Calculations with r2SCAN in the unnamed code were carried out for 7 point defects in crystals that contain oxygen, and the resulting maximum gap near the Fermi level and defect formation energy are collected in the table.

```
crystal      crystal structure                                            defect  max. gap near the Fermi level (eV)  defect formation energy (eV)
LaY3O6                    P3m1  La-on-Y antisite (site 3 of 3), cell of 30 atoms                               4.554                          0.45
Mg2VO3                    Immm                       V vacancy, cell of 47 atoms                               2.276                          0.92
MgGaInO4                   R3m               In-on-Ga antisite, cell of 28 atoms                               2.633                          1.36
MgZnO2                     R3m                  O interstitial, cell of 29 atoms                               2.393                          1.54
BaSc2Se4O12                P-1                 Se interstitial, cell of 39 atoms                               2.647                          2.49
AlGaO3                     R-3                       O vacancy, cell of 39 atoms                               3.791                          5.85
LuVO4                 I4_1/amd                      Lu vacancy, cell of 35 atoms                               2.882                         16.65
```

In terms of maximum gap near the Fermi level, the La-on-Y antisite in LaY3O6 comes out on top with 4.554 eV, and the V vacancy in Mg2VO3 at the bottom with 2.276 eV. Within this table, maximum gap near the Fermi level cannot be predicted from defect formation energy in any evident way. Of the crystals listed, 3 contain magnesium. Their mean maximum gap near the Fermi level is 2.434 eV, against 3.469 eV for the remainder.